# Summary of computed density and mean nearest-neighbour distance for crystals that contain barium

Calculations with MACE-MPA-0, carried out in MACE, gave the density and mean nearest-neighbour distance of 12 crystals that contain barium shown in the table. The mean atomic mass column was determined from the composition alone and did not depend on the calculations.

| crystal | structure | mean atomic mass (u) | density (g/cm³) | mean nearest-neighbour distance (Å) |
|---|---|---|---|---|
| BaMnPbSb | Imm2 | 130.31 | 6.699 | 3.100 |
| BaCrSb2 | I4/mmm | 108.21 | 5.786 | 3.089 |
| BaHfGe | P4/nmm | 129.48 | 6.164 | 3.024 |
| BaCa2PbBiSbS | I4mm | 112.50 | 5.380 | 2.969 |
| Ba4Se3S5 | P1 | 78.88 | 4.075 | 2.571 |
| BaSrZrPbO6 | F-43m | 61.94 | 6.612 | 2.288 |
| Ba2ZnMoO6 | Fm-3m | 53.20 | 6.341 | 2.168 |
| Ba2MoGeO6 | P4/mmm | 53.92 | 6.637 | 2.157 |
| Ba2AlRuO6 | Fm-3m | 49.87 | 6.509 | 2.149 |
| BaSrTiRuO6 | P4mm | 46.99 | 6.049 | 2.137 |
| BaSrTi2O6 | P4mm | 41.67 | 5.389 | 2.087 |
| Ba2SiGeO6 | Fm-3m | 47.14 | 6.526 | 2.079 |

Of the crystals in the table, BaMnPbSb had the largest mean nearest-neighbour distance (3.100 Å) and Ba2SiGeO6 the smallest mean nearest-neighbour distance (2.079 Å). Crystals with a larger mean nearest-neighbour distance generally had a higher mean atomic mass, although the trend was not strict. An exception was BaCrSb2, whose mean nearest-neighbour distance of 3.089 Å exceeded the 3.024 Å of BaHfGe, while its mean atomic mass of 108.21 u was lower than the 129.48 u of BaHfGe. Not all of the crystals considered here are known to be accessible in practice, since some exist only on paper, and calculations of this kind do not settle the question.